Densities of states near the Fermi level computed for crystals that contain zirconium

For 11 crystals that contain zirconium, the densities of states near the Fermi level given below were obtained from LDA calculations performed with ABINIT. Prior to these calculations, the geometries were relaxed with PBE. The mean atomic mass was obtained from the formula and not from the calculations.

\begin{tabular}{lrrr}
\hline
crystal & structure & DOS within 0.2 eV of the Fermi level (states/eV per atom) & mean atomic mass (u) \\
\hline
ZrSi & Cmmm & 0.48 & 60 \\
ZrCo & CsCl type & 1.16 & 75 \\
ZrN & NiAs type & 0.27 & 53 \\
ZrTi & CsCl type & 2.16 & 70 \\
ZrWC2 & R-3m & 0.29 & 75 \\
ZrB2 & P6/mmm & 0.10 & 38 \\
ZrRh & CsCl type & 0.96 & 97 \\
Ba2ZrNbO6 & P4/mmm & 0.23 & 55 \\
ZrPd & CsCl type & 1.21 & 99 \\
ZrNbC2 & R-3m & 0.32 & 52 \\
ZrC & rock salt & 0.16 & 52 \\
\hline
\end{tabular}

The mean atomic mass tends to be higher where the density of states near the Fermi level is higher, although the trend is not strict. An exception is ZrTi: its density of states near the Fermi level (2.16 states/eV per atom) is higher than that of ZrRh (0.96 states/eV per atom), yet its mean atomic mass (70 u) is lower than that of ZrRh (97 u). Those 3 crystals that contain carbon show a mean density of states near the Fermi level of 0.26 states/eV per atom, whereas the others show 0.82 states/eV per atom. Among the crystals considered, ZrTi has the highest density of states near the Fermi level (2.16 states/eV per atom) and ZrB2 the lowest (0.10 states/eV per atom).